**Formation energy, volume per atom and static permittivity of crystals of three elements**

Using the unnamed code with r2SCAN, we computed the formation energy, volume per atom and static permittivity of 13 crystals of three elements. The results are listed in the table.

| crystal | formation energy (eV/atom) | volume per atom (Å³) | static relative permittivity |
|---|---|---|---|
| MgCdTe2 (P3m1) | -0.81 | 34.5 | 8.7 |
| Cs3RbH4 (Pm-3m) | -0.26 | 31.3 | 9.8 |
| AlCuTe2 (I-42d) | -0.43 | 27.4 | 10.1 |
| Si7SnC8 (P3m1) | -0.14 | 11.0 | 10.4 |
| ZnCdTe2 (Pmc2_1) | -0.55 | 31.8 | 10.4 |
| CsNaSe (half-Heusler) | -1.08 | 40.6 | 10.4 |
| AlBN2 (Pmc2_1) | -1.21 | 8.0 | 10.7 |
| LuY3O6 (Cm) | -3.82 | 13.3 | 19.2 |
| LaNbS4 (I4_1/a) | -1.60 | 25.1 | 21.1 |
| LaScSe3 (Pnma) | -2.19 | 26.0 | 22.7 |
| Y3NbO7 (Pnma) | -3.64 | 13.2 | 24.8 |
| Ti2N2O (I4/mmm) | -2.18 | 14.1 | 29.0 |
| SrZrO3 (I4/mcm) | -3.59 | 13.9 | 44.8 |

Crystals with a higher static permittivity tended to have a lower formation energy. An exception to this was Si7SnC8: its static permittivity (10.4) was higher than that of MgCdTe2 (8.7), but its formation energy (-0.14 eV/atom) was higher than that of MgCdTe2 (-0.81 eV/atom).

SrZrO3 came out with the highest static permittivity, 44.8, and MgCdTe2 with the lowest static permittivity, 8.7. Splitting the table into the 4 crystals that contain oxygen and the rest gave a mean static permittivity of 29.4 for the first group and 12.7 for the second.